Here are 6 crystals of three elements with their bulk modulus, band gap and volume per atom. These values come from PBE calculations run in Quantum ESPRESSO 7.5. Band gaps calculated with PBE are usually smaller than measured ones.

| crystal | structure | bulk modulus (GPa) | band gap (eV) | volume per atom (Å³) |
|---|---|---|---|---|
| Pb4TeSe3 | Pm-3m | 44 | 0.29 | 31.458 |
| Sc2CuAg | Heusler | 86 | 0.00 | 18.813 |
| Ga3InB | Pm-3m | 59 | 0.00 | 18.455 |
| TiTl2F6 | P-3m1 | 23 | 4.16 | 17.480 |
| MoSiGe | I4mm | 181 | 0.00 | 14.471 |
| LuY3N4 | Pm-3m | 164 | 0.22 | 14.397 |

There is a general tendency for the band gap to be smaller when the bulk modulus is higher, but it is a tendency, not a strict rule. For LuY3N4 and Ga3InB, the bulk modulus is 164 GPa and 59 GPa, and the band gap is 0.22 eV and 0.00 eV. Here the crystal with the higher bulk modulus has the larger band gap, against the tendency.